Change in volume per atom and distance to the site's neighbours in a set of bismuth-doped crystals

This table collects PBEsol results for the change in volume per atom and distance to the site's neighbours of 11 bismuth-doped crystals. I performed the calculations with the unnamed plane-wave code.

| crystal | crystal structure | defect | change in volume (%) | mean distance to neighbours (Å) |
|---|---|---|---|---|
| Sb4Te5Se | P1 | Bi-doped, cell of 40 atoms | −0.32 | 3.0553 |
| Sn2PbSe2S | P3m1 | Bi-doped, cell of 24 atoms | 0.61 | 2.9265 |
| In2SnTe | I-42d | Bi-doped, cell of 32 atoms | 0.94 | 2.9169 |
| Si | Cmcm | Bi-doped, cell of 60 atoms | 1.06 | 2.6607 |
| MnCuSb | half-Heusler | Bi-doped, cell of 24 atoms | 1.17 | 2.6477 |
| TaNO | C2/m | Bi-doped, cell of 48 atoms | 1.41 | 2.1935 |
| ThRu2Ge2 | I4/mmm | Bi-doped, cell of 25 atoms | 2.68 | 2.6537 |
| HfTi3CN3 | R3m | Bi-doped, cell of 32 atoms | 2.80 | 2.3402 |
| Ta3Nb5N8 | Pm | Bi-doped, cell of 32 atoms | 2.89 | 2.3945 |
| Cu2O | Pn-3m | Bi-doped, cell of 24 atoms | 5.94 | 2.3278 |
| BaRuO3 | R-3m | Bi-doped, cell of 30 atoms | 7.26 | 2.3331 |

Across the table, the distance to the site's neighbours and the change in volume per atom broadly move in opposite directions. Compare Bi-doped Ta3Nb5N8 and Bi-doped TaNO. The distance to the site's neighbours of Bi-doped Ta3Nb5N8 is larger (2.3945 Å against 2.1935 Å), but its change in volume per atom is larger (2.89 % against 1.41 %), contrary to the tendency. Although the distance to the site's neighbours of Bi-doped HfTi3CN3 (2.3402 Å) is close to that of Bi-doped Cu2O (2.3278 Å), their changes in volume per atom differ markedly, at 2.80 % and 5.94 %. Averaged over the 3 crystals that contain oxygen, the change in volume per atom is 4.87 %. The remaining crystals average 1.48 %. Bi-doped BaRuO3 shows the largest change in volume per atom in the table, 7.26 %, while Bi-doped Sb4Te5Se shows the smallest, −0.32 %.